Consider 14 titanium-doped crystals. For each of them, substitution energy, change in volume per atom and distance to the site's neighbours were calculated with PET-MAD-S 1.6, using UPET 0.3.1, and the results are collected in the table.

```
crystal     crystal structure                                                             defect  substitution energy (eV)  change in volume (%)  mean distance to neighbours (Å)
WSi2                   I4/mmm  Ti-doped, +2% biaxial strain in the (001) plane, cell of 27 atoms                    -0.405                   0.1                             2.63
Mo                        bcc                                         Ti-doped, cell of 32 atoms                    -0.888                  -0.2                             2.75
Ta2NbIr               Heusler                                         Ti-doped, cell of 32 atoms                     0.306                  -0.3                             2.78
TaC                 rock salt                                         Ti-doped, cell of 54 atoms                    -0.982                  -0.3                             2.21
Zr2TaNbN4                Pmm2                                         Ti-doped, cell of 32 atoms                    -0.996                  -0.6                             2.21
Ta2NbC3                  Immm                                         Ti-doped, cell of 30 atoms                    -0.965                  -0.7                             2.21
Zr5Te4                   I4/m                                         Ti-doped, cell of 27 atoms                     0.496                  -0.9                             2.94
TaNbC2                     Cm                                         Ti-doped, cell of 24 atoms                    -0.951                  -1.0                             2.21
TaNb2C3                 P-3m1                                         Ti-doped, cell of 24 atoms                    -0.939                  -1.0                             2.21
ZrTaN2                  P-6m2                                         Ti-doped, cell of 36 atoms                     0.127                  -1.0                             2.24
ZrMo2             cubic Laves                                         Ti-doped, cell of 24 atoms                     0.315                  -1.3                             3.15
In2Ag3BiO6               C2/m                                         Ti-doped, cell of 36 atoms                    -4.077                  -1.4                             2.00
Zr5Al2C3                 R-3m                                         Ti-doped, cell of 30 atoms                     0.150                  -1.5                             2.19
NaCuAs               P6_3/mmc                                         Ti-doped, cell of 24 atoms                    -0.807                  -8.1                             2.91
```

If the rows are compared pairwise, the one with the higher substitution energy usually also has the larger distance to the site's neighbours. Ti-doped Zr5Al2C3 runs against this trend. Its substitution energy is higher than that of Ti-doped Mo (0.150 eV against -0.888 eV), yet its distance to the site's neighbours is smaller (2.19 Å against 2.75 Å). Splitting the table helps. For the 5 crystals that contain zirconium, the mean substitution energy is 0.018 eV, and for the remaining ones it is -1.079 eV.

All defects here are neutral. Their energies refer to atoms exchanged with the pure elements.